**The gap between filled and empty levels and outward shift of the neighbours of tellurium vacancies**

In this table you will find 18 tellurium vacancies. I computed their gap between filled and empty levels and outward shift of the neighbours with PBE, running VASP 6.6.1.

| crystal | crystal structure | defect | gap between filled and empty levels (eV) | mean outward shift of neighbours (Å) |
|---|---|---|---|---|
| InBi2SbTe6 | – | Te vacancy (site 6 of 6), sheet, cell of 19 atoms | 0.00 | -0.04 |
| GeSnSb4Te8 | P1 | Te vacancy (site 3 of 8), cell of 27 atoms | 0.00 | -0.02 |
| BiSbTe3 | – | Te vacancy (next to 4 Bi and 2 Sb), sheet, cell of 19 atoms | 0.10 | -0.14 |
| Sn3Te2S | P-3m1 | Te vacancy, cell of 23 atoms | 0.12 | -0.15 |
| SnBiSbTe4 | – | Te vacancy (next to 3 Bi and 3 Sn), sheet, cell of 27 atoms | 0.15 | -0.12 |
| Bi3SbTe6 | – | Te vacancy (site 4 of 6), sheet, cell of 19 atoms | 0.16 | -0.13 |
| In2TeC | R3m | Te vacancy, cell of 27 atoms | 0.16 | -0.22 |
| ZnHgTeS | P3m1 | Te vacancy, cell of 35 atoms | 0.30 | -0.40 |
| RbFeTe2 | C2/c | Te vacancy, cell of 31 atoms | 0.33 | 0.48 |
| GeSb2Te3Se | – | Te vacancy (next to 3 Ge and 3 Sb), sheet, cell of 27 atoms | 0.41 | -0.03 |
| Bi2TeSe2 | – | Te vacancy, sheet, cell of 34 atoms | 0.45 | -0.10 |
| ZnHgTeSe | Pmm2 | Te vacancy, +0.5% biaxial strain in the (100) plane, cell of 31 atoms | 0.46 | -0.12 |
| HgZnTe2 | P-4m2 | Te vacancy, cell of 31 atoms | 0.69 | -0.10 |
| ZnCd2Te3 | P3m1 | Te vacancy (site 4 of 6), cell of 35 atoms | 0.73 | 0.03 |
| Mg3Cd3Te5Se | P3m1 | Te vacancy (site 1 of 5), cell of 35 atoms | 0.90 | -0.44 |
| Cd2TeS | P-4m2 | Te vacancy, cell of 31 atoms | 0.91 | -0.12 |
| LiInTe2 | I-42d | Te vacancy, cell of 31 atoms | 1.10 | 0.03 |
| BaAl4PbTe8 | P422 | Te vacancy, cell of 27 atoms | 1.27 | -0.25 |

I can make out no clear relation between gap between filled and empty levels and outward shift of the neighbours in this table. Among the 6 crystals that contain antimony, the gap between filled and empty levels averages 0.14 eV. Among the others it averages 0.62 eV.